## Table of density of states near the Fermi level and maximum atomic spin moment for films that contain cobalt

The table below lists 12 films that contain cobalt. For each crystal it gives the density of states near the Fermi level and maximum atomic spin moment. All values were calculated with PBEsol in VASP.

| crystal | crystal structure | film | DOS within 0.2 eV of the Fermi level (states/eV per atom) | max. spin moment of an atom (μB) |
|---|---|---|---|---|
| MnFeCoPt(110) | P4mm | 6.0 Å | 0.8 | 3.8 |
| Mn2CoAu(110) | P4/mmm | 8.4 Å | 0.6 | 3.7 |
| MnCo(110) | CsCl type | 4.0 Å | 1.6 | 3.0 |
| FeCo2(11-20) | P-6m2 | 7.3 Å | 0.9 | 2.9 |
| FeCo2Ni4(11-20) | R-3m | 3.7 Å | 1.4 | 2.9 |
| Fe2CoAu(110) | Pmmm | 6.4 Å | 1.2 | 2.8 |
| Fe2Co4Ni(100) | C2/m | 14.9 Å | 1.1 | 2.6 |
| FeCoP(001) | Pnma | 12.9 Å | 0.7 | 2.0 |
| CoCu2Ag(11-20) | P3m1 | 5.2 Å | 0.8 | 1.8 |
| AlCo(10-10) | R-3m | 3.9 Å | 1.0 | 1.3 |
| Al2CoCu(110) | P4/mmm | 8.0 Å | 0.5 | 0.2 |
| HfCoIrSi2(110) | Cmme | 4.8 Å | 0.9 | 0.0 |

Does the density of states near the Fermi level depend on the maximum atomic spin moment here? The table gives no clear sign of it. Let us start with the density of states near the Fermi level. MnCo(110) has the highest density of states near the Fermi level in the table, at 1.6 states/eV per atom. Al2CoCu(110) has the lowest, at 0.5 states/eV per atom.